## Density of states near the Fermi level and distance to the site's neighbours computed for a set of point defects in crystals that contain aluminium

This table gives computed density of states near the Fermi level and distance to the site's neighbours for 8 point defects in crystals that contain aluminium. The calculations used PBE as implemented in VASP.

<table>
<tr><th>crystal</th><th>crystal structure</th><th>defect</th><th>DOS within 0.4 eV of the Fermi level (states/eV per atom)</th><th>mean distance to neighbours (Å)</th></tr>
<tr><td>Al</td><td>fcc</td><td>6.25% Pb</td><td>0.40</td><td>3.03</td></tr>
<tr><td>Al3Cu2</td><td>P-3m1</td><td>16.7% Sn</td><td>0.33</td><td>2.95</td></tr>
<tr><td>AlAg</td><td>WC type</td><td>12.5% Pd</td><td>0.27</td><td>2.84</td></tr>
<tr><td>Al5Cu3</td><td>Pm</td><td>8.33% Ag</td><td>0.33</td><td>2.79</td></tr>
<tr><td>Al13Os4</td><td>C2/m</td><td>3.85% Ga</td><td>0.25</td><td>2.76</td></tr>
<tr><td>Hf2Ti2AlN3</td><td>P6_3/mmc</td><td>25% Zr</td><td>0.30</td><td>2.29</td></tr>
<tr><td>AlGaPN</td><td>Pmm2</td><td>Zn-doped, cell of 32 atoms</td><td>0.12</td><td>2.24</td></tr>
<tr><td>Al5GaAs2N4</td><td>P3m1</td><td>C-doped, cell of 48 atoms</td><td>0.11</td><td>1.98</td></tr>
</table>

Al with 6.25% Pb has the highest density of states near the Fermi level in the table, at 0.40 states/eV per atom. C-doped Al5GaAs2N4 has the lowest, at 0.11 states/eV per atom. We observe a positive trend between the distance to the site's neighbours and the density of states near the Fermi level. Exceptions may occur. AlAg with 12.5% Pd and Al5Cu3 with 8.33% Ag form an exception. AlAg with 12.5% Pd leads in distance to the site's neighbours, with 2.84 Å against 2.79 Å. Its density of states near the Fermi level is lower nonetheless, with 0.27 states/eV per atom against 0.33 states/eV per atom. We separate the 3 crystals that contain nitrogen from the rest. Their mean density of states near the Fermi level is 0.18 states/eV per atom, against 0.32 states/eV per atom for the others.